### Computed shear modulus, mean nearest-neighbour distance, bulk modulus and maximum zone-centre phonon frequency without LO shift for crystals of space group R3m

For 12 crystals of space group R3m, the shear modulus, mean nearest-neighbour distance, bulk modulus and maximum zone-centre phonon frequency without LO shift were calculated with PET-OMat-S in UPET and are given in the table.

```
crystal     shear modulus (GPa)  mean nearest-neighbour distance (Å)  bulk modulus (GPa)  max. phonon at Γ, no LO shift (cm⁻¹)
Si7Ge2Sn                  50.23                                2.405               72.85                                   463
MgBe3HgS5                 35.62                                2.179               68.51                                   630
Sc3HfCu8                  41.59                                2.639              108.08                                   282
Sc2Ni2SnTe                59.41                                2.616               88.05                                   245
Ta2Nb3V2C7               178.04                                2.183              289.34                                   655
Si4Pb                     34.38                                2.422               62.40                                   464
Mn3Cd2Te5                 11.64                                2.769               35.35                                   191
In3B2As5                  25.91                                2.351               60.90                                   624
Al3B2P5                   59.53                                2.141               99.70                                   706
Si7Ge2Pb                  38.84                                2.412               68.53                                   457
HgCdSe2                   14.45                                2.697               42.64                                   168
ZrWSiN                    18.28                                2.292              167.20                                   501
```

As a tendency, the shear modulus increases with the bulk modulus. ZrWSiN and Si7Ge2Sn are one exception to this tendency: ZrWSiN has the higher bulk modulus (167.20 GPa against 72.85 GPa), yet its shear modulus is lower (18.28 GPa against 50.23 GPa).

Calculations of this kind do not show whether all of these crystals can be made. Some of them exist only on paper.